**Formation energy, density and mean nearest-neighbour distance, calculated for crystals of the Cu3Au type**

Using TM in VASP 6.6.1, the formation energy, density and mean nearest-neighbour distance were calculated for 9 crystals of the Cu3Au type, and the results are tabulated below. The mean atomic mass column follows directly from each formula and was not calculated.

```
crystal  formation energy (eV/atom)  density (g/cm³)  mean nearest-neighbour distance (Å)  mean atomic mass (u)
TaRh3                       -0.6053            14.09                               2.7324                   122
TaRu3                       -0.1787            13.85                               2.7378                   121
AlPd3                       -0.5829            10.01                               2.7279                    87
Pd3Ru                        0.2045            12.13                               2.7296                   105
TaIr3                       -0.6835            21.39                               2.7500                   189
FePd3                       -0.0922            11.01                               2.7146                    94
Pd3Sn                       -0.5943            11.51                               2.8161                   109
TaPt3                       -0.5228            20.55                               2.7973                   192
HfPd3                       -0.8508            13.29                               2.8017                   124
```

As a tendency, a higher mean atomic mass goes with a larger mean nearest-neighbour distance. For TaIr3 and Pd3Sn the order is different: TaIr3 has the higher mean atomic mass (189 u versus 109 u), while its mean nearest-neighbour distance (2.7500 Å) is smaller than that of Pd3Sn (2.8161 Å). The largest mean nearest-neighbour distance belongs to Pd3Sn and the smallest mean nearest-neighbour distance to FePd3.